Point defects in crystals that contain molybdenum and their distance to the site's neighbours and change in volume per atom

CP2K 2026.2 calculations with optB88-vdW supplied the distance to the site's neighbours and change in volume per atom of the 10 point defects in crystals that contain molybdenum tabulated below.

```
crystal     crystal structure                                             defect  mean distance to neighbours (Å)  change in volume (%)
Mo4Se5S3                   Cm                                              10% P                            2.423                  −1.4
Nb2WMoS8                 Pmm2                         Ta-doped, cell of 24 atoms                            2.464                   0.1
MoTeSe                  P-6m2  25% As, −0.75% biaxial strain in the (0001) plane                            2.575                  −1.3
NbMoTeSe3                P3m1                         As-doped, cell of 24 atoms                            2.585                  −0.6
TiMoSe4                 P-6m2                                             25% Nb                            2.603                   0.2
W3MoTe4Se4                 Pm                                           12.5% Br                            2.633                  −1.2
Ta2WMoSi8                Cmm2                                             25% Nb                            2.682                   0.1
WMoSe3S                  P3m1                         Br-doped, cell of 36 atoms                            2.683                  −0.2
ReMo3S8                  Imm2                                           12.5% Sb                            2.780                   5.8
NbW2MoS8                P-6m2                                           3.12% Sb                            2.974                   1.8
```

A larger change in volume per atom goes, on the whole, with a larger distance to the site's neighbours. Ta-doped Nb2WMoS8 runs against this tendency: its change in volume per atom of 0.1 % is larger than that of W3MoTe4Se4 with 12.5% Br (−1.2 %), yet its distance to the site's neighbours, 2.464 Å, is smaller than the 2.633 Å of W3MoTe4Se4 with 12.5% Br.